**Density of states near the Fermi level and maximum atomic spin moment of films that contain ruthenium, computed values**

The density of states near the Fermi level and maximum atomic spin moment of the 12 films that contain ruthenium in the following table are calculated values, obtained with PBEsol as implemented in SIESTA 5.4.2.

| crystal | crystal structure | film | DOS within 0.2 eV of the Fermi level (states/eV per atom) | max. spin moment of an atom (μB) |
|---|---|---|---|---|
| FeRu2Sn(110) | Heusler | 8.7 Å | 1.03 | 3.071 |
| CrRu2Si(110) | Heusler | 8.3 Å | 0.92 | 2.440 |
| CoCu2Ru(11-20) | P3m1 | 3.9 Å | 1.09 | 1.785 |
| CoRu(11-20) | R-3m | 3.9 Å | 1.89 | 1.561 |
| Co3Ru(0001) | P6_3/mmc | 8.0 Å | 1.82 | 1.307 |
| Ta2CoRu(110) | P4/mmm | 6.4 Å | 0.83 | 0.979 |
| Zn2AgRu(100) | – | 7 Å, Ag at the surface | 0.66 | 0.829 |
| Ni2Cu2Ru(001) | C2/m | 12.2 Å | 1.14 | 0.780 |
| Ta10CoRuMo8(110) | – | 9 Å, Ru at the surface | 0.80 | 0.646 |
| Zn2CdRu(100) | – | 7 Å, Cd at the surface | 0.60 | 0.455 |
| LiZn2Ru(100) | – | 7 Å, Li at the surface | 0.61 | 0.396 |
| TiAl2Ru2(001) | – | 14 Å, Ti at the surface | 0.65 | 0.071 |

Among the entries, FeRu2Sn(110) has the largest maximum atomic spin moment at 3.071 μB, while TiAl2Ru2(001) has the smallest, at 0.071 μB. The maximum atomic spin moment and the density of states near the Fermi level tend to rise together: where the maximum atomic spin moment is larger, the density of states near the Fermi level is mostly higher too. This is not without exceptions. FeRu2Sn(110), whose maximum atomic spin moment of 3.071 μB is larger than that of CoRu(11-20) (1.561 μB), has a density of states near the Fermi level of 1.03 states/eV per atom, which is lower than the 1.89 states/eV per atom of CoRu(11-20). Another case of this kind is found in CrRu2Si(110) and Co3Ru(0001). At 2.440 μB, the maximum atomic spin moment of CrRu2Si(110) is larger than the 1.307 μB of Co3Ru(0001), but the density of states near the Fermi level of CrRu2Si(110), 0.92 states/eV per atom, is lower than the 1.82 states/eV per atom of Co3Ru(0001). For the 3 crystals that contain zinc, the mean maximum atomic spin moment comes to 0.560 μB, and for the others to 1.404 μB.